## Films with (11-20) faces: surface energy, work function and density of states near the Fermi level

The surface energy, work function and density of states near the Fermi level given here for 7 films with (11-20) faces are computed values. They come from PBEsol calculations carried out with the unnamed plane-wave code.

| crystal | crystal structure | film | surface energy (J/m²) | work function (eV) | DOS within 0.2 eV of the Fermi level (states/eV per atom) |
|---|---|---|---|---|---|
| Pr2SeO2(11-20) | P-3m1 | 3.9 Å | 0.86 | 2.93 | 2.49 |
| HfVN2(11-20) | P-6m2 | 4.4 Å | 2.40 | 3.62 | 0.81 |
| HfNbCN(11-20) | R3m | 4.8 Å | 3.25 | 3.76 | 0.44 |
| SrAlGe(11-20) | P-6m2 | 10.7 Å | 0.91 | 3.79 | 0.45 |
| TiTaCN(11-20) | R3m | 6.1 Å | 3.29 | 3.93 | 0.41 |
| AlCu(11-20) | R-3m | 4.1 Å | 1.48 | 4.59 | 0.61 |
| In2AgAuO4(11-20) | P-6m2 | 8.2 Å | 0.94 | 4.60 | 0.09 |

The work function of In2AgAuO4(11-20) is the largest in this set, at 4.60 eV. At the other end, Pr2SeO2(11-20) has a work function of 2.93 eV. There is an inverse tendency between work function and density of states near the Fermi level. Crystals with a larger work function mostly show a lower density of states near the Fermi level. The trend does not hold for AlCu(11-20) and HfNbCN(11-20). AlCu(11-20) has a larger work function than HfNbCN(11-20) (4.59 eV and 3.76 eV). Its density of states near the Fermi level of 0.61 states/eV per atom is still higher than the 0.44 states/eV per atom of HfNbCN(11-20).